# The Fermi velocity, density, formation energy and volume per atom of crystals of two elements

The following table presents calculated values of the Fermi velocity, density, formation energy and volume per atom for 6 crystals of two elements. The calculations were performed in ABINIT with revPBE.

| crystal | mean Fermi velocity (×10⁵ m/s) | density (g/cm³) | formation energy (eV/atom) | volume per atom (Å³) |
|---|---|---|---|---|
| AlIr (CsCl type) | 4.324 | 13.1 | -0.92 | 13.8 |
| AlRh (CsCl type) | 5.415 | 7.9 | -1.07 | 13.7 |
| NbP (WC type) | 3.078 | 6.3 | -0.99 | 16.2 |
| ScZr3 (Cu3Au type) | 3.069 | 5.6 | 0.03 | 23.8 |
| CaSi2 (P6/mmm) | 6.781 | 2.5 | -0.28 | 20.9 |
| BeAl (WC type) | 11.503 | 2.3 | 0.31 | 13.0 |

- The highest formation energy in the table belongs to BeAl, at 0.31 eV/atom, while the lowest is that of AlRh, at -1.07 eV/atom.
- In most cases, a higher formation energy is accompanied by a lower density.
- AlIr departs from this tendency: its formation energy is higher than that of AlRh (-0.92 eV/atom against -1.07 eV/atom), yet its density is higher (13.1 g/cm³ against 7.9 g/cm³).